Table: density and volume per atom of crystals of space group I4_1/amd

Calculations with SevenNet-l3i5+D3(BJ) in SevenNet gave the density and volume per atom listed here. The table holds 14 crystals of space group I4_1/amd. Mean atomic mass comes from the formula alone. No calculation is needed.

| crystal | density (g/cm³) | volume per atom (Å³) | mean atomic mass (u) |
|---|---|---|---|
| H2O | 1.6 | 6.1 | 6.00 |
| NaAlS2 | 2.7 | 17.6 | 28.52 |
| ScPO4 | 3.7 | 10.6 | 23.32 |
| NaLaS2 | 3.8 | 24.5 | 56.51 |
| TiO2 | 3.8 | 11.5 | 26.62 |
| ScAsO4 | 4.3 | 11.8 | 30.65 |
| LiScSe2 | 4.4 | 19.6 | 52.46 |
| ZrSiO4 | 4.6 | 11.1 | 30.55 |
| ZrGeO4 | 5.3 | 12.0 | 37.98 |
| NaBiS2 | 5.4 | 22.8 | 74.02 |
| GeO2 | 5.4 | 10.7 | 34.88 |
| HfTiO4 | 6.6 | 12.1 | 48.39 |
| HfSiO4 | 6.9 | 10.8 | 45.10 |
| LiErO2 | 7.0 | 12.2 | 51.55 |

- NaLaS2 has the largest volume per atom, at 24.5 Å³. H2O has the smallest, at 6.1 Å³.
- As a rule, a larger volume per atom comes with a higher mean atomic mass. The rule is not strict.
- The tendency does not hold for NaAlS2 and HfSiO4. The volume per atom is 17.6 Å³ for NaAlS2 and 10.8 Å³ for HfSiO4. The mean atomic mass is 28.52 u for NaAlS2 and 45.10 u for HfSiO4, so lower for NaAlS2.
- Split the table in two. The 10 crystals that contain oxygen have a mean volume per atom of 10.9 Å³. The rest have a mean of 21.1 Å³.